The table collects calculated volume per atom, product of resistivity and mean free path and basal-plane Drude plasma energy for 10 crystals that contain gold. The method was PBEsol, and the unnamed program.

| crystal | structure | volume per atom (Å³) | resistivity × mean free path (×10⁻¹⁶ Ω m²) | basal-plane Drude plasma energy (eV) |
|---|---|---|---|---|
| Y3Zn2Au | P4/mmm | 21.9 | 15.280 | 3.7 |
| BaAu5 | P6/mmm | 21.4 | 14.363 | 4.0 |
| TiAu | P4/nmm | 16.4 | 13.802 | 4.4 |
| AuPt | P4/nmm | 16.0 | 8.021 | 6.3 |
| AgAuPdSn2 | P3m1 | 20.1 | 13.975 | 6.3 |
| AuPt2 | I4/mmm | 15.7 | 6.216 | 6.6 |
| NiAuSn2 | P-3m1 | 19.2 | 10.291 | 7.0 |
| InAu3 | I4/mmm | 17.9 | 10.500 | 7.9 |
| Ag2AuSb | P3m1 | 19.2 | 9.420 | 8.6 |
| Ag2AuSn | P-6m2 | 18.8 | 9.355 | 8.7 |

On the whole, the product of resistivity and mean free path is larger where the volume per atom is larger, though the tendency is not without exceptions. Compare Ag2AuSb with TiAu. The volume per atom of Ag2AuSb is 19.2 Å³, that of TiAu 16.4 Å³, and yet the product of resistivity and mean free path of Ag2AuSb (9.420 ×10⁻¹⁶ Ω m²) is smaller than that of TiAu (13.802 ×10⁻¹⁶ Ω m²). The largest volume per atom in the table belongs to Y3Zn2Au, at 21.9 Å³, and the smallest to AuPt2, at 15.7 Å³.